Using the unnamed code at the PBE level, I obtained the formation energy, net spin moment per atom and density for 7 crystals of space group Cm, as tabulated below.

```
crystal    formation energy (eV/atom)  net moment per atom (μB)  density (g/cm³)
Mn2PF                         -0.8712                       0.0            4.093
V3MoO8                        -2.2124                       0.4            4.338
Co5Ru3Si8                     -0.5181                       0.1            6.842
FeCoNi4B6                     -0.2935                       0.1            7.172
FeSnBi2O6                     -1.1725                       0.4            7.599
Fe2CoNi2                      -0.0056                       1.6            8.480
MnFe4Ni11                     -0.0512                       1.3            8.509
```

I find the highest formation energy for Fe2CoNi2 and the lowest for V3MoO8, at -0.0056 eV/atom and -2.2124 eV/atom respectively. Crystals with a higher density tend to have a higher formation energy as well. Compare FeSnBi2O6 and Co5Ru3Si8. The density of FeSnBi2O6 is higher (7.599 g/cm³ against 6.842 g/cm³), but its formation energy is lower (-1.1725 eV/atom against -0.5181 eV/atom), contrary to the tendency. The mean formation energy is -0.1168 eV/atom for the 3 crystals that contain nickel and -1.1936 eV/atom for those that do not.